Table of minimum direct gap, ionisation energy and electron affinity for a set of films with (11-20) faces

Listed below are the minimum direct gap, ionisation energy and electron affinity of 10 films with (11-20) faces. All values are calculated, with r2SCAN+D3(BJ) as the method and GPAW as the program. Before the present calculations, PBEsol had been used to relax the crystal structures.

\begin{tabular}{lrrrrr}
\hline
crystal & crystal structure & film & minimum direct gap (eV) & ionisation energy (eV) & electron affinity (eV) \\
\hline
Li3N(11-20) & P6/mmm & 12.6 Å & 1.4 & 3.691 & 2.7 \\
AlP(11-20) & wurtzite & 7.7 Å & 2.2 & 6.149 & 3.9 \\
GaInAsN(11-20) & P3m1 & 3.6 Å & 1.7 & 5.376 & 3.7 \\
Cd2AsCl(11-20) & P3m1 & 4.4 Å & 2.4 & 5.740 & 3.6 \\
Si2Sn(11-20) & P3m1 & 8.2 Å, H-capped & 1.4 & 4.774 & 3.4 \\
CsBrF6(11-20) & R-3 & 4.0 Å & 3.9 & 8.298 & 4.4 \\
Ga3As2P(11-20) & P3m1 & 3.9 Å & 2.2 & 5.599 & 3.6 \\
AlCuTe2(11-20) & P3m1 & 4.2 Å & 2.0 & 5.313 & 3.3 \\
ZnHgSeS(11-20) & P3m1 & 8.0 Å & 1.7 & 5.883 & 4.2 \\
GaAlP2(11-20) & R3m & 7.7 Å & 2.0 & 5.863 & 4.3 \\
\hline
\end{tabular}

- The table shows a tendency for electron affinity and ionisation energy to increase together, though not without exceptions.
- GaAlP2(11-20) and AlP(11-20) form an exception: the larger electron affinity belongs to GaAlP2(11-20) (4.3 eV, compared with 3.9 eV), whereas its ionisation energy (5.863 eV) is lower than that of AlP(11-20) (6.149 eV).
- The largest electron affinity in the table belongs to CsBrF6(11-20) (4.4 eV), the smallest to Li3N(11-20) (2.7 eV).